We calculated the density and volume per atom for 11 crystals of four elements with PET-OMat-S+D3(BJ) in UPET 0.3.1, and the results are listed below. You do not need a calculation for the mean atomic mass: it comes straight from the formula.

```
crystal      structure  density (g/cm³)  mean atomic mass (u)  volume per atom (Å³)
Rb2ScAgBr6       Fm-3m             4.14                 80.32                32.186
BiSb3Te4Se2        R3m             6.77                124.26                30.462
ScAlIn2N4          R3m             6.62                 44.70                11.213
Bi6Te3Se4S2         Cm             7.60                134.45                29.362
Mg2ZnHgTe4         I-4             5.32                103.12                32.213
Zn2GaAgSe4       I-42m             5.48                 78.03                23.663
BaTi2PbO6           Pm             6.93                 53.63                12.854
Ti2TaVO8            Cm             4.99                 37.97                12.624
MgZn3Cd2O6          Cm             5.57                 45.10                13.459
AlInSn2O6           R3             6.31                 47.52                12.504
CsTlP2S6          Imm2             3.65                 59.16                26.886
```

As a general tendency, the volume per atom is larger where the mean atomic mass is higher. Here is one case that does not fit: the mean atomic mass is 134.45 u for Bi6Te3Se4S2 and 80.32 u for Rb2ScAgBr6, while the volume per atom is 29.362 Å³ for Bi6Te3Se4S2 and 32.186 Å³ for Rb2ScAgBr6, so Bi6Te3Se4S2 has the smaller volume per atom of the two.

Averaged over the 4 crystals that contain oxygen, the volume per atom is 12.860 Å³. Over all the others, it is 26.569 Å³. Of all the crystals in the table, Mg2ZnHgTe4 has the largest volume per atom, 32.213 Å³, and ScAlIn2N4 has the smallest, 11.213 Å³.